Computed values of band gaps for crystals of space group Cmmm

This table holds calculated band gaps for 6 crystals of space group Cmmm. I ran the calculations in Quantum ESPRESSO 7.5 at the AM05 level. Before the calculations, the crystal structures had been relaxed with PBE. I did not calculate the mean atomic mass. It follows directly from the formula of each crystal.

```
crystal     band gap (eV)  mean atomic mass (u)
MgHgF4              1.959                 50.15
MgAg3               0.000                 86.98
RuWO4               0.000                 58.15
YSc2Al3O9           1.613                 26.92
TaInS2O2            0.000                 65.31
Sr3ZrSn2O9          2.194                 49.03
```

Crystals with a higher mean atomic mass mostly have a smaller band gap. One deviation concerns MgHgF4 and YSc2Al3O9: with 50.15 u against 26.92 u, MgHgF4 has the higher mean atomic mass, yet its band gap, 1.959 eV, is larger than the 1.613 eV of YSc2Al3O9.

As usual for AM05, the calculated band gaps are likely smaller than measured ones.